For 8 crystals of space group C222 that contain tin, the density, formation energy and volume per atom given here were computed with PBEsol, using VASP. The mean atomic mass in the table is not a calculated result but follows directly from the chemical formula.

```
crystal,density (g/cm³),formation energy (eV/atom),volume per atom (Å³),mean atomic mass (u)
Ge2SnO6,3.628,-1.5231,18.308,40
Sc2In2GeSnSe8,5.574,-0.7671,24.314,82
CuPdSn8,7.940,-0.1623,23.416,112
AgPdSn8,7.981,-0.1598,24.219,116
CdAuSn8,8.136,-0.0486,25.697,126
AuSn8Sb,7.892,-0.0244,26.687,127
Si10SnC,3.022,0.1240,18.843,34
Si11Sn,3.690,0.2247,16.037,36
```

The density and the mean atomic mass move largely in step, and a higher mean atomic mass is found mostly among the crystals whose density is higher. Compare AgPdSn8 with AuSn8Sb. The former has the higher density, 7.981 g/cm³ against 7.892 g/cm³, but its mean atomic mass is lower, 116 u against 127 u. The density of a crystal follows from the mean atomic mass and the volume per atom: dividing the first, in u, by the second, in Å³, and multiplying by 1.6605 yields g/cm³. At 8.136 g/cm³, the density of CdAuSn8 is the highest listed, whereas that of Si10SnC, at 3.022 g/cm³, is the lowest.